What follows is a table of 13 crystals of space group R3m together with their minimum direct gap, formation energy, density and volume per atom. The values are not measured but calculated, using PBEsol as implemented in Quantum ESPRESSO 7.5.

| crystal | minimum direct gap (eV) | formation energy (eV/atom) | density (g/cm³) | volume per atom (Å³) |
|---|---|---|---|---|
| TaRuCN | 0.5 | −0.40 | 12.081 | 10.6 |
| AlB4P4N | 1.9 | −0.59 | 3.000 | 11.5 |
| MgTiO3 | 3.2 | −2.75 | 3.440 | 11.6 |
| Zn3Be2Se2S3 | 2.0 | −0.79 | 4.244 | 18.3 |
| Ga4As3P | 0.7 | −0.33 | 5.039 | 22.0 |
| AlGa4As5 | 0.6 | −0.34 | 4.975 | 22.7 |
| Mg4HgS5 | 1.2 | −1.17 | 3.294 | 23.1 |
| MgCd3Se2S2 | 0.8 | −0.77 | 4.671 | 25.9 |
| Ge4SnTe5 | 0.4 | −0.13 | 6.421 | 27.1 |
| Tl3BiSe3 | 0.6 | −0.30 | 8.537 | 29.4 |
| MgCd4Te3Se2 | 0.2 | −0.53 | 5.340 | 31.6 |
| LiScTe2 | 1.8 | −0.89 | 3.937 | 32.4 |
| ZnCd4Te5 | 0.6 | −0.36 | 5.794 | 33.0 |

The density broadly moves against the minimum direct gap, so that crystals whose minimum direct gap is larger tend to have a density that is lower. Compare Zn3Be2Se2S3 and Mg4HgS5. Although the minimum direct gap of Zn3Be2Se2S3 is larger (2.0 eV against 1.2 eV), its density (4.244 g/cm³) is higher than the 3.294 g/cm³ of Mg4HgS5. A mean minimum direct gap of 0.5 eV is found for the 3 crystals that contain cadmium, and of 1.3 eV for the rest.